**Calculated values for crystals that contain lead, band gaps**

The following table gives calculated band gaps for 13 crystals that contain lead. The calculations used HSE03 and were carried out in VASP 6.6.1. Structural relaxation was done separately, with PBEsol, ahead of the calculations reported here. Unlike the other columns, the mean atomic mass needs no calculation, since the formula alone determines it.

| crystal | structure | band gap (eV) | mean atomic mass (u) |
|---|---|---|---|
| Cs2SnPbI4Br2 | Pmmm | 0.83 | 126 |
| Pb4Se3S | Imma | 0.55 | 137 |
| ZrTiSnPbO6 | Pmm2 | 2.42 | 56 |
| Pb3SeS2 | P-3m1 | 0.60 | 127 |
| PbH2 | rutile | 0.00 | 70 |
| MgSnPbSe3 | P3m1 | 0.37 | 98 |
| Cs2PbO3 | Cmcm | 2.70 | 87 |
| PbHCl | P6_3/mmc | 0.00 | 81 |
| Pb2SeS | P4/mmm | 0.48 | 131 |
| Pb4SeS3 | R-3m | 0.60 | 125 |
| Cs2SnPbI6 | P4/mmm | 0.78 | 135 |
| BaFe2PbO6 | P4/mmm | 0.00 | 55 |
| PbZrO3 | cubic perovskite | 3.30 | 69 |

No clear trend links band gap to mean atomic mass in this set of crystals.